**Calculated formation energy, density and volume per atom of crystals of space group I4/mmm**

Here we give the formation energy, density and volume per atom of 7 crystals of space group I4/mmm. The values come from PBEsol calculations in the unnamed plane-wave code.

```
crystal        formation energy (eV/atom)  density (g/cm³)  volume per atom (Å³)
Al3GaP2N2                          −0.136             3.95                  12.7
NaLiLa2Ti4O12                      −3.113             4.99                  11.5
Ga2BC2                              0.702             5.36                  10.8
Zn2AlCu5                           −0.147             8.14                  12.1
ThSiTe                             −0.923             8.36                  25.7
TaV6                                0.017             8.45                  13.7
HfMo3N4                            −0.647            10.57                  10.3
```

Of all crystals here, ThSiTe has the largest volume per atom. Its value is 25.7 Å³. The smallest volume per atom belongs to HfMo3N4, with 10.3 Å³. We see no clear link between the volume per atom and the density in these data. We use a simple rule. Density equals mean atomic mass divided by volume per atom. For masses in u and volumes in Å³, the result times 1.6605 is in g/cm³.